## Results for crystals that contain silver: density and mean nearest-neighbour distance

For 9 crystals that contain silver, we calculated the density and mean nearest-neighbour distance with MACE-MPA-0, using MACE 0.3.16. The results are collected in the table.

```
crystal	structure	density (g/cm³)	mean nearest-neighbour distance (Å)
NaAg4Cl5	C2/m	4.674	2.81
LiAg2Sn	P4/mmm	7.535	2.97
AgAu2Pt3	C2	18.064	2.81
LaAg	CsCl type	7.282	3.32
CoAgO2	R-3m	7.481	2.12
AlAgSe2	R-3m	5.140	2.51
AgH	wurtzite	7.882	1.95
MgAg2GeSe4	I-4	4.889	2.50
SrAg2O2	I4_1/amd	6.325	2.18
```

The density does not follow the mean nearest-neighbour distance in any clear way here.